Table of densities of states near the Fermi level for crystals that contain silver

The following table summarises densities of states near the Fermi level for 16 crystals that contain silver. The values were computed in Quantum ESPRESSO at the PBE level. The geometries were taken from an earlier relaxation with PBEsol. The column of mean atomic mass is derived from the chemical formula alone.

| crystal | DOS within 0.2 eV of the Fermi level (states/eV per atom) | mean atomic mass (u) |
|---|---|---|
| LiNi2Ag3H4 (Amm2) | 0.246 | 45.20 |
| Al2CoAg (P4/mmm) | 0.341 | 55.19 |
| Co2AgPd2Si5 (P4mm) | 0.518 | 57.90 |
| Al2CuAg2 (I4/mmm) | 0.194 | 66.65 |
| AgWO3 (cubic perovskite) | 0.226 | 67.94 |
| LiInAgPd (F-43m) | 0.326 | 84.01 |
| InNi2Ag (Heusler) | 0.586 | 85.02 |
| Ni2AgSn (Heusler) | 0.549 | 85.99 |
| ScAg2 (I4/mmm) | 0.394 | 86.90 |
| AgSe (zinc blende) | 0.860 | 93.42 |
| InNi3AgBi (P3m1) | 0.447 | 101.29 |
| AgMo (Pmma) | 0.821 | 101.91 |
| Ag3Sn (Pmmn) | 0.260 | 110.58 |
| Ag3Sb (Pmmn) | 0.226 | 111.34 |
| Ag2AuSn (Pmm2) | 0.287 | 132.85 |
| InAgAu4 (P-6m2) | 0.282 | 168.43 |

At the ends of the range of the density of states near the Fermi level stand AgSe (0.860 states/eV per atom) and Al2CuAg2 (0.194 states/eV per atom). A clear connection between the mean atomic mass and the density of states near the Fermi level is not apparent in these data. Nearly equal values of the mean atomic mass are found for InNi3AgBi and AgMo (101.29 u, 101.91 u), but the density of states near the Fermi level is clearly different (0.447 states/eV per atom against 0.821 states/eV per atom).